This report covers 11 crystals of space group Fdd2. Their density and volume per atom were obtained from PBEsol calculations carried out with GPAW.

| crystal | density (g/cm³) | volume per atom (Å³) |
|---|---|---|
| TiP2S6 | 2.17 | 25.73 |
| ZrP2S6 | 2.33 | 27.38 |
| HfP2S6 | 2.94 | 27.19 |
| AlGaInAs3 | 4.92 | 24.53 |
| TiSiGe | 5.61 | 14.67 |
| Ca2Pd2Ge | 5.78 | 21.01 |
| VSiGe | 6.25 | 13.43 |
| LiPb | 7.74 | 22.96 |
| Au2S3 | 7.98 | 20.41 |
| Hf2Al3 | 8.16 | 17.81 |
| Au2O3 | 10.95 | 13.41 |

The density and the volume per atom broadly run against each other here. Where the density is higher, the volume per atom is mostly smaller. An example that breaks the trend is LiPb, which has a higher density than TiSiGe (7.74 g/cm³ and 5.61 g/cm³) but a volume per atom that is larger (22.96 Å³ and 14.67 Å³). It can seem odd that LiPb is denser than TiSiGe while having the larger volume per atom. The explanation is the mean atomic mass, 107 u for LiPb against 50 u for TiSiGe. Moving one element down its group gives the series TiP2S6 2.17 g/cm³, ZrP2S6 2.33 g/cm³, HfP2S6 2.94 g/cm³, and the density increases at every step. Sorted from the highest density to the lowest density, the list starts with Au2O3 at 10.95 g/cm³ and ends with TiP2S6 at 2.17 g/cm³. For the 3 crystals that contain phosphorus, the density averages 2.48 g/cm³, compared with 7.17 g/cm³ for all the others.